I run PET-OMat-S calculations in UPET for 14 crystals that contain lithium, and the table shows the resulting density and volume per atom. I include the mean atomic mass for comparison, but it comes straight from the formula, not from the calculations.

<table>
<tr><th>crystal</th><th>mean atomic mass (u)</th><th>density (g/cm³)</th><th>volume per atom (Å³)</th></tr>
<tr><td>LiAlC2O6 (R-3)</td><td>15.39</td><td>2.836</td><td>9.01</td></tr>
<tr><td>Li16Sb2N8O (R-3)</td><td>17.87</td><td>3.001</td><td>9.89</td></tr>
<tr><td>LiB (P6_3/mmc)</td><td>8.88</td><td>1.356</td><td>10.87</td></tr>
<tr><td>LiInO2 (I4_1/amd)</td><td>38.44</td><td>5.622</td><td>11.35</td></tr>
<tr><td>Li2Mn3SbO8 (C2/m)</td><td>30.60</td><td>4.441</td><td>11.44</td></tr>
<tr><td>LiAl (Fd-3m)</td><td>16.96</td><td>1.770</td><td>15.92</td></tr>
<tr><td>LiCuHBr (R3m)</td><td>37.85</td><td>3.728</td><td>16.86</td></tr>
<tr><td>CsLiZnF4 (P4/mmm)</td><td>40.17</td><td>3.848</td><td>17.34</td></tr>
<tr><td>Li2AgSb (F-43m)</td><td>60.88</td><td>5.477</td><td>18.46</td></tr>
<tr><td>NaLi3Cl4 (Pm-3m)</td><td>23.20</td><td>2.049</td><td>18.80</td></tr>
<tr><td>LiSc2Ga2 (P4/mbm)</td><td>47.26</td><td>4.010</td><td>19.57</td></tr>
<tr><td>Li2ZrTi (Imma)</td><td>38.24</td><td>3.128</td><td>20.30</td></tr>
<tr><td>BaLi2Si4 (Ima2)</td><td>37.65</td><td>2.650</td><td>23.59</td></tr>
<tr><td>Li3TaTe4 (Pm-3m)</td><td>89.02</td><td>5.598</td><td>26.41</td></tr>
</table>

Li3TaTe4 has the largest volume per atom in the table, 26.41 Å³, and LiAlC2O6 the smallest, 9.01 Å³. As a rule, though not a strict one, a crystal with a larger volume per atom also has a higher mean atomic mass. Against this tendency, NaLi3Cl4 has a larger volume per atom than LiInO2 (18.80 Å³ against 11.35 Å³) and yet a lower mean atomic mass (23.20 u against 38.44 u). Of the crystals in the table, 4 contain oxygen. Their mean volume per atom is 10.42 Å³, against 18.81 Å³ for the others.

These calculations do not show whether all of these crystals can be made, and some of them exist only on paper.